### Crystals that contain zirconium and their calculated formation energy and volume per atom

We calculated the formation energy and volume per atom of 9 crystals that contain zirconium with PBEsol, using VASP, and the results are collected in the following table.

```json
[
  {"crystal": "Zr2Hf3W3C4 (P3m1)", "formation energy (eV/atom)": -0.2668, "volume per atom (Å³)": 14.523},
  {"crystal": "ZrTi3N2 (Amm2)", "formation energy (eV/atom)": -1.4284, "volume per atom (Å³)": 12.968},
  {"crystal": "ZrTaSi (Pnma)", "formation energy (eV/atom)": -0.7802, "volume per atom (Å³)": 17.568},
  {"crystal": "ZrSiSnC (P3m1)", "formation energy (eV/atom)": 0.2836, "volume per atom (Å³)": 17.955},
  {"crystal": "ZrTa2Au (Ama2)", "formation energy (eV/atom)": -0.1729, "volume per atom (Å³)": 18.229},
  {"crystal": "ZrCdSb2 (R3m)", "formation energy (eV/atom)": -0.0479, "volume per atom (Å³)": 26.435},
  {"crystal": "ZrTiAl6 (I4mm)", "formation energy (eV/atom)": -0.4550, "volume per atom (Å³)": 16.284},
  {"crystal": "ZrHf2TiSi4 (Pmm2)", "formation energy (eV/atom)": -0.5699, "volume per atom (Å³)": 16.646},
  {"crystal": "Li5ZrAs2N (P4/mmm)", "formation energy (eV/atom)": -0.7909, "volume per atom (Å³)": 14.910}
]
```

The largest volume per atom in the table is that of ZrCdSb2, at 26.435 Å³, whereas ZrTi3N2, at 12.968 Å³, has the smallest. There is a tendency for the volume per atom to increase along with the formation energy: crystals with a higher formation energy mostly have a larger volume per atom. An exception is Zr2Hf3W3C4: its formation energy (-0.2668 eV/atom) is higher than that of ZrTaSi (-0.7802 eV/atom), yet its volume per atom (14.523 Å³) is smaller than that of ZrTaSi (17.568 Å³).